Maximum atomic spin moment and density of states near the Fermi level of crystals that contain arsenic

The table lists the maximum atomic spin moment and density of states near the Fermi level of 11 crystals that contain arsenic. All values were calculated with PBEsol in FLEUR. Structures were relaxed beforehand with PBE.

| crystal | structure | max. spin moment of an atom (μB) | DOS within 0.2 eV of the Fermi level (states/eV per atom) |
|---|---|---|---|
| GdYAs2 | R-3m | 6.96 | 0.1 |
| MnCuAs | P4/nmm | 3.29 | 0.3 |
| MnCoSb2As2 | Pm | 2.17 | 0.5 |
| Mn2Pb2AsP | P4mm | 2.80 | 0.7 |
| VCrAs2 | P-3m1 | 2.51 | 0.7 |
| TiInAs2 | P3m1 | 0.51 | 0.8 |
| MnCoAs2 | Pmn2_1 | 1.46 | 0.9 |
| FeAs | NiAs type | 1.10 | 1.0 |
| NdPd2As2 | I4/mmm | 3.34 | 3.5 |
| ErAs | rock salt | 2.62 | 8.1 |
| HoAs | rock salt | 3.72 | 8.6 |

The density of states near the Fermi level is highest for HoAs, with 8.6 states/eV per atom. It is lowest for GdYAs2, with 0.1 states/eV per atom. These data show no clear trend of density of states near the Fermi level with maximum atomic spin moment.